# Calculated density, volume per atom and formation energy for crystals that contain silicon

The table lists the density, volume per atom and formation energy of 8 crystals that contain silicon, calculated with PBEsol in VASP 6.6.1. No calculation enters the mean atomic mass, which the formula alone fixes.

```
crystal         structure  mean atomic mass (u)  density (g/cm³)  volume per atom (Å³)  formation energy (eV/atom)
CoNi3Si8             Pmmm                    38            4.969                12.802                      −0.512
YNbSi4             I4/mmm                    49            4.451                18.291                      −0.167
Co4Si3Ge               Pm                    49            7.005                11.633                      −0.528
Zn2Cu2SiSn3P8          C2                    56            4.488                20.579                      −0.110
SiGe2Sn        I2_12_12_1                    73            4.913                24.678                       0.059
SiSb              WC type                    75            5.854                21.254                       0.548
Si5Sn7                 Pm                    81            4.862                27.648                       0.131
TaIr6SiGe             P-6                   159           18.526                14.291                      −0.241
```

The formation energy and the volume per atom mostly rise together across the table. SiSb and SiGe2Sn run against this tendency: SiSb has the higher formation energy (0.548 eV/atom against 0.059 eV/atom), yet its volume per atom is smaller, 21.254 Å³ against 24.678 Å³. The 3 crystals that contain tin have a mean volume per atom of 24.302 Å³, the others one of 15.654 Å³.